# Ionisation energy and minimum direct gap of films that contain yttrium

The table below gives the ionisation energy and minimum direct gap of 10 films that contain yttrium. All values were obtained from PBEsol calculations carried out in VASP. All calculations were carried out on structures relaxed beforehand with PBE.

```
crystal          crystal structure    film  ionisation energy (eV)  minimum direct gap (eV)
YAlN2(11-20)                   R3m   5.1 Å                     3.6                    1.058
YIn2N3(010)                   Immm   9.7 Å                     4.2                    0.324
YAl3N4(100)                   C2/m  19.8 Å                     3.7                    1.209
YScO3(11-20)                  P3m1   3.5 Å                     5.1                    3.420
LuYSe2F2(11-20)               R-3m   8.1 Å                     5.3                    2.367
LaYO3(11-20)                  P3m1   7.6 Å                     4.2                    3.157
YBiO3(11-20)                  P3m1   7.5 Å                     4.4                    2.783
Y2O3(0001)                    R-3c  15.2 Å                     3.5                    2.515
YTaO4(010)                    P2/c  11.1 Å                     7.6                    4.139
Lu2YN3(010)                   Immm   9.6 Å                     3.3                    0.214
```

Broadly speaking, the ionisation energy follows the minimum direct gap: where one is larger, the other is usually higher. This tendency is not without exceptions. Y2O3(0001) has a larger minimum direct gap than YIn2N3(010) (2.515 eV against 0.324 eV), yet its ionisation energy is lower (3.5 eV against 4.2 eV). The same holds for LaYO3(11-20) relative to LuYSe2F2(11-20). Although the minimum direct gap of LaYO3(11-20) (3.157 eV) is larger than that of LuYSe2F2(11-20) (2.367 eV), the ionisation energy of LaYO3(11-20) (4.2 eV) is lower than that of LuYSe2F2(11-20) (5.3 eV). The 4 crystals that contain nitrogen have a mean minimum direct gap of 0.701 eV, compared with 3.063 eV for the remainder.